## Calculated bulk modulus and elastic constant C33 of crystals that contain tin

With UPET, the bulk modulus and elastic constant C33 were computed at the PET-OMat-S level for 14 crystals that contain tin, which are collected in the following table.

\begin{tabular}{lrrr}
\hline
crystal & structure & bulk modulus (GPa) & C33 (GPa) \\
\hline
TaSnPbC & P3m1 & 61 & 78.85 \\
In2Cu9Sn & P-3m1 & 108 & 178.44 \\
Ni7Sn4 & P-6m2 & 137 & 238.61 \\
Ti4ZnSnC2 & P-6m2 & 122 & 203.78 \\
Si5Ge3Sn3C5 & R3m & 102 & 237.58 \\
Mg4SnSe3S2 & R-3m & 62 & 108.42 \\
Si4Ge5Sn & I-4 & 65 & 111.42 \\
Sn3As4 & P6\_3/m & 27 & 51.28 \\
LiAlSn2P4 & I-4 & 53 & 84.34 \\
Sn3SeS2 & P-3m1 & 53 & 68.07 \\
FeNiSn2 & P6/mmm & 97 & 191.97 \\
Mn5Sn3 & P6\_3/mcm & 61 & 126.26 \\
Sr2MnSnO6 & P4/mmm & 134 & 274.73 \\
PbSnS2 & P4/mmm & 56 & 130.25 \\
\hline
\end{tabular}

The bulk modulus and the elastic constant C33 largely increase together: the higher the elastic constant C33, the higher the bulk modulus in most cases. An exception to this tendency is PbSnS2: its elastic constant C33 is higher than that of Mg4SnSe3S2 (130.25 GPa against 108.42 GPa), yet its bulk modulus is lower (56 GPa against 62 GPa). Among the listed crystals, the elastic constant C33 of Sr2MnSnO6 is highest and that of Sn3As4 is lowest, with 274.73 GPa and 51.28 GPa respectively. Calculations like these leave open whether all of the crystals can be made, and some of them exist only on paper.